### Crystals of space group Cmmm that contain cobalt: Young's modulus, bulk modulus and mean nearest-neighbour distance

For 13 crystals of space group Cmmm that contain cobalt, the table gives the Young's modulus, bulk modulus and mean nearest-neighbour distance that PET-OMat-S calculations in UPET yield.

| crystal | Young's modulus (GPa) | bulk modulus (GPa) | mean nearest-neighbour distance (Å) |
|---|---|---|---|
| AlCo2Mo | 167.49 | 200 | 2.56 |
| HfTaCo4Si4 | 242.73 | 194 | 2.35 |
| HfNbCo4Si4 | 251.03 | 192 | 2.35 |
| HfVCo4Si4 | 220.02 | 183 | 2.34 |
| Fe2CoPd | 138.62 | 170 | 2.47 |
| CoNiCu2 | 166.34 | 169 | 2.48 |
| Mn2Co2N | 228.41 | 164 | 1.90 |
| Al2CoNi | 174.11 | 163 | 2.48 |
| TiCoNi2Si8 | 127.59 | 132 | 2.37 |
| Zr2InFeCo | 140.24 | 125 | 2.60 |
| Li2CdCo6Si3 | 190.58 | 125 | 2.41 |
| CoNiF4 | 107.18 | 105 | 2.03 |
| Cd2Co2N | 68.21 | 97 | 2.17 |

The Young's modulus ranges from 68.21 GPa for Cd2Co2N to 251.03 GPa for HfNbCo4Si4. Crystals with a higher bulk modulus mostly have a higher Young's modulus as well. The tendency does not hold for Fe2CoPd and Li2CdCo6Si3. Although Fe2CoPd has a higher bulk modulus (170 GPa against 125 GPa), its Young's modulus is lower than that of Li2CdCo6Si3 (138.62 GPa against 190.58 GPa). When one element moves down its group and the rest stays the same, the Young's modulus changes direction along the way: HfVCo4Si4 220.02 GPa, HfNbCo4Si4 251.03 GPa, HfTaCo4Si4 242.73 GPa. The 3 crystals that contain hafnium have a mean Young's modulus of 237.93 GPa, the others a mean of 150.88 GPa.

Some of these crystals exist only on paper, and calculations like these cannot show whether all of them can be made.